**Calculated mean nearest-neighbour distance, Young's modulus and longitudinal speed of sound of crystals of space group P-3m1**

The table below gives mean nearest-neighbour distance, Young's modulus and longitudinal speed of sound for 10 crystals of space group P-3m1, calculated with PBE using SIESTA.

| crystal | mean nearest-neighbour distance (Å) | Young's modulus (GPa) | longitudinal speed of sound (km/s) |
|---|---|---|---|
| TaMoC2 | 2.2351 | 477.6 | 7.164 |
| ZnPtGe2 | 2.5958 | 70.5 | 3.602 |
| Li2SnN2 | 2.1334 | 205.4 | 6.705 |
| ScTaS2 | 2.5595 | 212.0 | 5.890 |
| BaCd2Sb2 | 3.0388 | 39.4 | 3.152 |
| KTlI2 | 3.5425 | 14.1 | 2.199 |
| Mg3Sb2 | 2.9192 | 43.7 | 4.049 |
| Li2ZrN2 | 2.1323 | 265.7 | 8.164 |
| NaLiNb2O4 | 2.1781 | 237.5 | 7.045 |
| Mg3P2 | 2.6113 | 73.5 | 6.602 |

KTlI2 has the largest mean nearest-neighbour distance in the table, at 3.5425 Å. The smallest mean nearest-neighbour distance belongs to Li2ZrN2, at 2.1323 Å. The longitudinal speed of sound and the mean nearest-neighbour distance mostly move in opposite directions: a higher longitudinal speed of sound usually comes with a smaller mean nearest-neighbour distance. TaMoC2 and Li2SnN2 are an example where the tendency fails: the longitudinal speed of sound of TaMoC2 is higher (7.164 km/s against 6.705 km/s), and still its mean nearest-neighbour distance, 2.2351 Å, is larger than the 2.1334 Å found for Li2SnN2.